## Values of band gap and maximum atomic spin moment in crystals that contain fluorine

For 6 crystals that contain fluorine, the table reports the band gap and maximum atomic spin moment as calculated with BLYP in VASP. A separate method, PBEsol, supplies the relaxed crystal structures used here. The formula of each crystal fixes its mean atomic mass, so this column is not a calculated result.

```
crystal        band gap (eV)  max. spin moment of an atom (μB)  mean atomic mass (u)
TiMnF6 (R-3)           1.040                             4.475                    27
MnFeF6 (R-3)           0.000                             3.689                    28
MnNiF6 (R-3)           1.076                             2.752                    28
MnCoF6 (R-3)           0.000                             2.690                    28
ZrVF6 (Fm-3m)          1.007                             2.539                    32
NiF2 (rutile)          1.435                             1.609                    32
```

The mean atomic mass and the maximum atomic spin moment mostly run in opposite directions: a higher mean atomic mass usually comes with a smaller maximum atomic spin moment. The maximum atomic spin moment ranges from 1.609 μB for NiF2 to 4.475 μB for TiMnF6.